# Computed mean nearest-neighbour distance and formation energy in crystals that contain silicon

Calculations with PBEsol in VASP 6.6.1 give the mean nearest-neighbour distance and formation energy of the 7 crystals that contain silicon listed here.

```
crystal    structure  mean nearest-neighbour distance (Å)  formation energy (eV/atom)
SiGeO4          P312                                1.647                      -2.260
Hf3Si3N8         P-6                                1.826                      -1.279
Co3Ni4Si4       P3m1                                2.280                      -0.501
TaNiSi2         Pmm2                                2.408                      -0.361
TaNbSi2      Heusler                                2.707                      -0.209
Si5Ge6Sn       P-4m2                                2.433                       0.041
Si4Ge5Pb         R3m                                2.424                       0.127
```

As a rule, the crystals with the higher formation energy are also those whose mean nearest-neighbour distance is larger. One counterexample is Si4Ge5Pb, whose formation energy of 0.127 eV/atom is higher than that of TaNbSi2 (-0.209 eV/atom), although its mean nearest-neighbour distance, 2.424 Å, is smaller than the 2.707 Å of TaNbSi2. Among these crystals, the formation energy is highest for Si4Ge5Pb and lowest for SiGeO4, at 0.127 eV/atom and -2.260 eV/atom respectively.